The table below lists the maximum atomic spin moment and maximum gap near the Fermi level of 9 silicon vacancies in crystals that contain oxygen. All values were calculated with HSE06@PBE in GPAW 26.7.0. The crystal structures used here had been relaxed beforehand with a different method, PBE.

| crystal | crystal structure | defect | max. spin moment of an atom (μB) | max. gap near the Fermi level (eV) |
|---|---|---|---|---|
| SnSiO4 | C222_1 | Si vacancy, cell of 23 atoms | 0.6 | 2.90 |
| Lu2TaNbSi4O16 | P-4m2 | Si vacancy (site 1 of 3), cell of 23 atoms | 0.6 | 2.63 |
| SiO2 | P3_221 | Si vacancy, cell of 26 atoms | 0.6 | 4.01 |
| Si3GeO8 | C2 | Si vacancy (site 2 of 2), cell of 23 atoms | 0.6 | 2.89 |
| SiGeO4 | P2_1 | Si vacancy, cell of 23 atoms | 0.6 | 2.05 |
| Al2SiO5 | P-1 | Si vacancy (site 2 of 2), cell of 31 atoms | 0.5 | 4.10 |
| LuTaSi2O8 | I-4 | Si vacancy (site 1 of 2), cell of 23 atoms | 0.4 | 3.06 |
| SiGeN2O | Cm | Si vacancy, cell of 29 atoms | 0.4 | 1.84 |
| Si2N2O | Cmc2_1 | Si vacancy, cell of 29 atoms | 0.4 | 4.09 |

In this table, there is no clear relation between the maximum gap near the Fermi level and the maximum atomic spin moment.